For 7 elemental crystals, the heat capacity at 300 K, entropy at 298 K and Grüneisen parameter were calculated with LDA in VASP. The values are given below.

```
crystal,isobaric heat capacity at 300 K (J/(K·mol of atoms)),entropy at 298 K (J/(K·mol of atoms)),Grüneisen parameter at 300 K
Ru (hcp),23.7,27,2.073
W (bcc),24.2,33,1.687
Ag (fcc),25.2,40,2.478
Pd (fcc),25.5,35,2.244
Pd (P6_3/mmc),25.6,36,2.260
Pb (fcc),26.4,62,2.459
Pb (hcp),26.7,62,2.735
```

The largest Grüneisen parameter in the table is found for Pb (hcp) (2.735), the smallest for W (1.687). A tendency is seen for the Grüneisen parameter to be larger in crystals whose entropy at 298 K is higher. W and Ru run against this. W has the higher entropy at 298 K (33 J/(K·mol of atoms) against 27 J/(K·mol of atoms)), but its Grüneisen parameter, 1.687, is smaller than the 2.073 of Ru.